The table below contains 10 crystals that contain silicon, together with their volume per atom, transverse speed of sound and minimum optical phonon frequency as calculated in VASP with PBEsol.

| crystal | structure | volume per atom (Å³) | transverse speed of sound (km/s) | min. optical phonon at Γ (cm⁻¹) |
|---|---|---|---|---|
| HfSiO4 | I4_1/a | 9.591 | 3.906 | 151.7 |
| WSi3C4 | P3m1 | 10.946 | 4.950 | 94.4 |
| TiSiO4 | Cmmm | 9.115 | 5.934 | 91.6 |
| Si7Ge | Amm2 | 20.351 | 4.697 | 86.1 |
| Ti3Co3Si2Ge | P-62m | 12.834 | 3.960 | 83.7 |
| BaZn2Si2 | I4/mmm | 19.749 | 3.094 | 74.9 |
| Si5Sn2C | Cmm2 | 20.189 | 3.298 | 72.4 |
| SiS2 | P4_12_12 | 21.439 | 2.969 | 57.6 |
| Si3Bi4 | P-43m | 30.456 | 1.584 | 36.9 |
| Ag2SiO3 | Cmcm | 14.207 | 2.005 | 17.1 |

Of all crystals listed, TiSiO4 has the highest transverse speed of sound (5.934 km/s), while Si3Bi4 has the lowest (1.584 km/s). As a general tendency, the minimum optical phonon frequency is higher where the transverse speed of sound is higher. The tendency does not hold for every pair. For TiSiO4, the transverse speed of sound is higher than for HfSiO4 (5.934 km/s and 3.906 km/s), but the minimum optical phonon frequency is lower (91.6 cm⁻¹ and 151.7 cm⁻¹). Although the transverse speed of sound of HfSiO4 (3.906 km/s) is close to that of Ti3Co3Si2Ge (3.960 km/s), their minimum optical phonon frequency differs clearly: 151.7 cm⁻¹ against 83.7 cm⁻¹.